# Net spin moments per atom for a set of crystals that contain aluminium

The table lists the net spin moments per atom of 8 crystals that contain aluminium, calculated with optB86b-vdW in VASP 6.6.1. Structural relaxation was carried out earlier with a separate method, PBE. The calculations do not provide the mean atomic mass. It is obtained from the formula of each crystal.

| crystal | structure | mean atomic mass (u) | net moment per atom (μB) |
|---|---|---|---|
| Al2CoPt | P4/mmm | 76.99 | 0.191 |
| Al2CoIr | P4/mmm | 76.28 | 0.055 |
| CrAlFeSb | P2_1 | 64.15 | 0.979 |
| TiTaAl4Co6 | Pmm2 | 57.53 | 0.230 |
| Al2CoRh | P4/mmm | 53.95 | 0.052 |
| TiAl2Co3 | Pmma | 46.44 | 0.140 |
| Al2CoNi | P4/mmm | 42.90 | 0.133 |
| AlFe | CsCl type | 41.41 | 0.352 |

We find no clear link between the net spin moment per atom and the mean atomic mass in this set. Of all crystals listed, CrAlFeSb has the largest net spin moment per atom (0.979 μB), while Al2CoRh has the smallest net spin moment per atom (0.052 μB).